Calculations with PBE in VASP yield the maximum shift of a host atom and maximum atomic spin moment for 13 point defects in crystals that contain oxygen. These values make up the table.

```
crystal    crystal structure                                                                 defect  max. shift of a host atom (Å)  max. spin moment of an atom (μB)
CrAuO2                  R-3m                                            O vacancy, cell of 27 atoms                           0.96                             2.852
TiWBi2O8                  C2                             Bi vacancy (site 1 of 2), cell of 23 atoms                           0.46                             0.415
YSc3O6                    R3                             Sc vacancy (site 1 of 3), cell of 39 atoms                           0.39                             0.441
Al2O3                   C2/m                             Al vacancy (6-fold site), cell of 29 atoms                           0.37                             0.434
Lu2TaNbO8                 P2                             Lu vacancy (site 2 of 2), cell of 23 atoms                           0.31                             0.431
InNi2SbO6                 R3                                           Sb vacancy, cell of 39 atoms                           0.30                             1.495
Cu4O3               I4_1/amd                              O vacancy (site 1 of 2), cell of 27 atoms                           0.26                             0.203
LuY3O6                    R3                                       F interstitial, cell of 31 atoms                           0.25                             0.109
Li2CuO2                 Immm                                            O vacancy, cell of 24 atoms                           0.23                             0.541
NiCO3                   R-3c                                            O vacancy, cell of 29 atoms                           0.15                             1.555
MgO                   I4/mmm  Mg vacancy, −1.2% biaxial strain in the (001) plane, cell of 31 atoms                           0.11                             0.157
TaAsO5                P4/nmm                                           Ta vacancy, cell of 27 atoms                           0.09                             1.261
ScFe2BiO6                 R3                      Sc-on-Fe antisite (3-fold site), cell of 40 atoms                           0.08                             3.795
```

The maximum shift of a host atom ranges from 0.08 Å for the Sc-on-Fe antisite in ScFe2BiO6 to 0.96 Å for the O vacancy in CrAuO2. The maximum atomic spin moment and the maximum shift of a host atom show no clear relation in this table.